A look at effective hole mass and band gap in crystals that contain oxygen

For 14 crystals that contain oxygen, we calculated the effective hole mass and band gap with PBE, using CP2K 2026.2, and gathered the results in the table. The structures themselves were not relaxed in these calculations. That step had been done earlier with PBEsol.

| crystal | structure | hole mass (mₑ) | band gap (eV) |
|---|---|---|---|
| ZrTiSn2O6 | I4mm | 0.48 | 1.5 |
| Sn9Pb3O16 | C222 | 0.86 | 0.3 |
| CaMgTi2O6 | I-42m | 0.90 | 2.4 |
| BaHfAl2O6 | I-42m | 0.98 | 3.5 |
| HfCdAs2O8 | I-4m2 | 1.06 | 2.9 |
| Mg3ScGaO6 | R3m | 1.25 | 2.7 |
| SrZr2PbO6 | I-42m | 1.48 | 3.4 |
| Ca4ZrO6 | R-3c | 1.74 | 3.6 |
| Li2NbSbO6 | R-3 | 2.35 | 2.8 |
| TiSiSn2O8 | P3m1 | 2.60 | 2.9 |
| MgTi2P2O10 | P2_1/c | 2.76 | 3.2 |
| BaPO3 | P2_1/c | 3.04 | 5.3 |
| ZrHf3O8 | P2_1 | 3.04 | 3.8 |
| SnSiO4 | C222_1 | 3.35 | 3.1 |

Crystals with a larger band gap tend to have a larger effective hole mass as well, though not in every case. BaHfAl2O6 and Li2NbSbO6 go against this trend. BaHfAl2O6 has the larger band gap (3.5 eV against 2.8 eV), yet its effective hole mass is smaller, at 0.98 mₑ against 2.35 mₑ. SnSiO4 has the largest effective hole mass in the table, at 3.35 mₑ, and ZrTiSn2O6 the smallest, at 0.48 mₑ.